**Elemental crystals: calculated mean nearest-neighbour distance and density**

I ran revPBE calculations in SIESTA 5.4.2 for 14 elemental crystals, and the table below gives the mean nearest-neighbour distance and density that came out of them.

```
crystal       mean nearest-neighbour distance (Å)  density (g/cm³)
Li (fcc)                                    3.080              0.6
Au (bcc)                                    2.891             17.6
Al (hcp)                                    2.836              2.7
Ti (bcc)                                    2.843              4.5
C (Ia-3)                                    1.471              3.5
Zr (hcp)                                    3.208              6.4
Si (Ia-3)                                   2.348              2.5
Ti (hcp)                                    2.896              4.5
Sn (diamond)                                2.914              5.2
Ir (fcc)                                    2.746             21.8
Sn (I4/mmm)                                 3.390              6.8
Sr (fcc)                                    4.150              2.9
Ca (fcc)                                    3.900              1.6
Sn (Ia-3)                                   2.910              5.7
```

As far as this table goes, the mean nearest-neighbour distance shows no clear dependence on the density. Of all the crystals in the table, Ir has the highest density, at 21.8 g/cm³, while Li has the lowest, at 0.6 g/cm³.

The volumes from revPBE are usually slightly larger than measured ones, and the densities correspondingly slightly too low.